### Computed effective hole mass and band gap of selected crystals of four elements

Below are the effective hole mass and band gap of 7 crystals of four elements. They were calculated, not measured. The method was r2SCAN, and the program was GPAW. Mean atomic masses come from the formulas alone. No calculation was needed for them.

| crystal | hole mass (mₑ) | band gap (eV) | mean atomic mass (u) |
|---|---|---|---|
| Y3GeN3O2 (Fmm2) | 1.0 | 2.7 | 45.93 |
| Mg2Cd3Hg3Te8 (P222) | 0.2 | 0.9 | 125.53 |
| Cs2Tl2Br3Cl3 (Fmm2) | 0.5 | 0.9 | 102.06 |
| ZrHfAl4O10 (Amm2) | 1.1 | 5.4 | 33.60 |
| Rb2Pt3Se2S2 (Cmmm) | 1.0 | 1.4 | 108.69 |
| LaAl2Cu3O6 (C2/m) | 2.1 | 2.2 | 39.96 |
| Zn2SiSnN4 (Pc) | 0.9 | 2.0 | 41.70 |

The largest effective hole mass in the table belongs to LaAl2Cu3O6, with 2.1 mₑ. The smallest belongs to Mg2Cd3Hg3Te8, with 0.2 mₑ. Crystals with a larger effective hole mass mostly have a larger band gap as well. Rb2Pt3Se2S2 and Zn2SiSnN4 go against this tendency. Rb2Pt3Se2S2 has the larger effective hole mass, 1.0 mₑ against 0.9 mₑ. Yet its band gap is smaller, 1.4 eV against 2.0 eV. The 3 crystals that contain oxygen have a mean effective hole mass of 1.4 mₑ. The others have a mean of 0.7 mₑ.